The table below gives the minimum direct gaps of 9 crystals of space group Imm2, calculated with PBE0@PBE in GPAW. These calculations start from structures that had already been relaxed with r2SCAN. The mean atomic mass in the table follows from the chemical formula alone.

| crystal | mean atomic mass (u) | minimum direct gap (eV) |
|---|---|---|
| Si3Ge5Sn2 | 68 | 1.499 |
| AlIn2SbP2 | 73 | 1.598 |
| Si2Ge3Sn | 65 | 1.857 |
| AlGa4As5 | 68 | 2.068 |
| Al4GaSb5 | 79 | 2.297 |
| AlIn2AsP2 | 66 | 2.362 |
| B3Sb2As | 58 | 2.554 |
| ZnSiO3 | 28 | 5.273 |
| P3N5 | 20 | 5.587 |

Crystals with a higher mean atomic mass tend to have a smaller minimum direct gap. Compare Al4GaSb5 with Si3Ge5Sn2: the mean atomic mass is 79 u for Al4GaSb5 and 68 u for Si3Ge5Sn2, so Al4GaSb5 has the higher mean atomic mass. Its minimum direct gap, however, is larger, 2.297 eV against 1.499 eV. The minimum direct gap is largest for P3N5 and smallest for Si3Ge5Sn2, with values of 5.587 eV and 1.499 eV.